Calculated mean nearest-neighbour distance, ionisation energy, surface energy and electron affinity of films that contain antimony

VASP calculations at the PBE level gave the mean nearest-neighbour distance, ionisation energy, surface energy and electron affinity of 8 films that contain antimony shown in the table.

| crystal | crystal structure | film | mean nearest-neighbour distance (Å) | ionisation energy (eV) | surface energy (J/m²) | electron affinity (eV) |
|---|---|---|---|---|---|---|
| KMgSb(100) | P4/nmm | 4.8 Å | 3.01 | 3.110 | 0.36 | 2.02 |
| Ga2SbAs(010) | Pmc2_1 | 21.9 Å | 2.55 | 4.442 | 0.39 | 4.40 |
| GeSnSb2Te5(010) | Cm | 12.4 Å | 2.85 | 4.549 | 0.12 | 4.01 |
| BiSb3Te4S2(010) | Cm | 6.3 Å | 2.70 | 4.729 | 0.28 | 4.51 |
| GaInSb2(11-20) | P3m1 | 9.1 Å | 2.72 | 4.756 | 0.30 | 3.82 |
| InBSbP(11-20) | P3m1 | 5.9 Å | 2.16 | 4.848 | 0.45 | 4.58 |
| Al5SbAs3P(010) | Imm2 | 8.2 Å | 2.45 | 4.969 | 0.66 | 4.21 |
| Al2SbAs(11-20) | R3m | 6.3 Å | 2.53 | 5.057 | 0.60 | 4.94 |

There is a tendency for the electron affinity to be smaller in crystals whose mean nearest-neighbour distance is larger. This does not hold for BiSb3Te4S2(010) and Al5SbAs3P(010): BiSb3Te4S2(010) has the larger mean nearest-neighbour distance of the two, 2.70 Å compared with 2.45 Å, while its electron affinity of 4.51 eV is larger than the 4.21 eV of Al5SbAs3P(010).